Survey of electron–phonon coupling constant, product of resistivity and mean free path, Drude plasma energy and formation energy across crystals that contain tin

Listed below are the electron–phonon coupling constant, product of resistivity and mean free path, Drude plasma energy and formation energy of 6 crystals that contain tin, as obtained from calculations at the PBEsol level with the unnamed plane-wave code.

```
crystal     structure  electron–phonon coupling λ  resistivity × mean free path (×10⁻¹⁶ Ω m²)  Drude plasma energy (eV)  formation energy (eV/atom)
LiInSn   half-Heusler                        0.90                                       9.054                      8.04                       −0.15
MgAuSn   half-Heusler                        0.30                                      12.095                      6.61                       −0.48
CoAuSn4        P4/mmm                        0.34                                      14.452                      5.01                       −0.13
NiCuSn2         P-3m1                        0.28                                       9.404                      7.05                       −0.19
MgCuSn   half-Heusler                        0.26                                      10.703                      7.03                       −0.20
InCuSn   half-Heusler                        0.42                                       9.558                      7.84                       −0.03
```

With a formation energy of −0.03 eV/atom, InCuSn stands at the top of the set. MgAuSn stands at the bottom, with −0.48 eV/atom. The data suggest a general tendency: where the formation energy is higher, the electron–phonon coupling constant is usually larger too. An exception is CoAuSn4. Its formation energy (−0.13 eV/atom) is higher than that of LiInSn (−0.15 eV/atom), yet its electron–phonon coupling constant, 0.34, is smaller than the 0.90 of LiInSn.